### Density of states near the Fermi level and formation energy of crystals of space group P-6m2

This exercise uses 11 crystals of space group P-6m2. Their density of states near the Fermi level and formation energy come from calculations with PBE in SIESTA 5.4.2. The mean atomic mass is not a calculated result. It follows from the formula.

| crystal | DOS within 0.2 eV of the Fermi level (states/eV per atom) | formation energy (eV/atom) | mean atomic mass (u) |
|---|---|---|---|
| Y2MgGeS6 | 0.40 | -1.3073 | 47 |
| InPd4 | 1.21 | -0.0605 | 108 |
| NiMo5 | 1.16 | 0.3396 | 90 |
| TiNb4C2N3 | 0.53 | -0.9373 | 49 |
| Ta2NbC3 | 0.83 | -0.2456 | 82 |
| Ti4AlInC2 | 0.33 | -0.7409 | 45 |
| ScTi6Mo | 1.37 | 0.0901 | 54 |
| TaW2C3 | 0.36 | -0.2361 | 97 |
| NbCo6W | 1.02 | -0.1264 | 79 |
| W2MoC3 | 0.18 | -0.2157 | 83 |
| ScTi6V | 1.14 | 0.0937 | 48 |

Of all the crystals, NiMo5 has the highest formation energy. It is 0.3396 eV/atom. At the other end stands Y2MgGeS6, with -1.3073 eV/atom. As a rule, the density of states near the Fermi level is higher in the crystals whose formation energy is higher. The rule is not strict. Not every pair follows the trend. Take W2MoC3 and TiNb4C2N3, with a formation energy of -0.2157 eV/atom and -0.9373 eV/atom. The density of states near the Fermi level values are 0.18 states/eV per atom and 0.53 states/eV per atom. So the density of states near the Fermi level of W2MoC3 is lower, against the trend. 3 crystals in the table contain molybdenum. Their mean formation energy is 0.0713 eV/atom. The other crystals have a mean formation energy of -0.4451 eV/atom.

The calculations say nothing about whether each crystal can actually be made. Some of them exist only on paper.